For 20 crystals of three elements, the table reports the elastic constant C12, minimum direct gap, elastic constant C13 and effective electron mass, computed at the PBE level in VASP.

| crystal | structure | C12 (GPa) | minimum direct gap (eV) | C13 (GPa) | electron mass (mₑ) |
|---|---|---|---|---|---|
| AlInO3 | R32 | 157.4 | 2.6 | 108.8 | 0.253 |
| MgZn5O6 | P31m | 105.0 | 1.1 | 91.6 | 0.189 |
| LiTaO3 | R3c | 49.9 | 3.7 | 77.1 | 1.045 |
| BaBe3O4 | P-62c | 90.5 | 4.4 | 56.3 | 0.480 |
| Al3GaS6 | R3 | 68.7 | 2.1 | 50.1 | 0.708 |
| NbAsO5 | P4/nmm | 54.4 | 3.2 | 47.8 | 0.498 |
| AgSbS2 | R3m | 34.7 | 1.0 | 46.0 | 0.173 |
| MgZnSe2 | R-3m | 55.0 | 0.6 | 37.0 | 0.213 |
| Mg4CdS5 | R3m | 42.2 | 2.3 | 36.1 | 0.251 |
| Mg4Te3S | P-4m2 | 23.0 | 2.1 | 32.7 | 0.207 |
| MgZnSe2 | R3m | 35.7 | 1.5 | 31.0 | 0.129 |
| SrMg2P2 | P-3m1 | 32.2 | 2.2 | 27.0 | 0.390 |
| Zn2TeSe | P3m1 | 34.8 | 0.4 | 26.0 | 0.080 |
| Zn4Te3Se | R3m | 30.3 | 0.6 | 25.5 | 0.081 |
| ZnSiCl6 | R-3 | 15.8 | 2.2 | 22.1 | 0.534 |
| LiInTe2 | I-42d | 17.4 | 1.4 | 20.0 | 0.204 |
| SrMg2Bi2 | P-3m1 | 20.8 | 0.4 | 18.0 | 0.032 |
| Rb3BrCl2 | P-3m1 | 9.3 | 4.5 | 12.9 | 0.363 |
| CsRbF2 | P4/mmm | 18.9 | 5.2 | 12.3 | 0.459 |
| KSrI3 | P4/mbm | 14.0 | 3.5 | 6.2 | 0.349 |

Within the table, the elastic constant C13 is highest for AlInO3, at 108.8 GPa, and lowest for KSrI3, at 6.2 GPa. A higher elastic constant C12 goes, for most of the crystals, with a higher elastic constant C13. Zn2TeSe and Mg4Te3S run against the tendency: with an elastic constant C12 of 34.8 GPa against 23.0 GPa, Zn2TeSe has the higher elastic constant C12, whereas its elastic constant C13, 26.0 GPa against 32.7 GPa, is lower. Separating the 5 crystals that contain oxygen from the others gives mean values of the elastic constant C13 of 76.3 GPa and 26.9 GPa, respectively.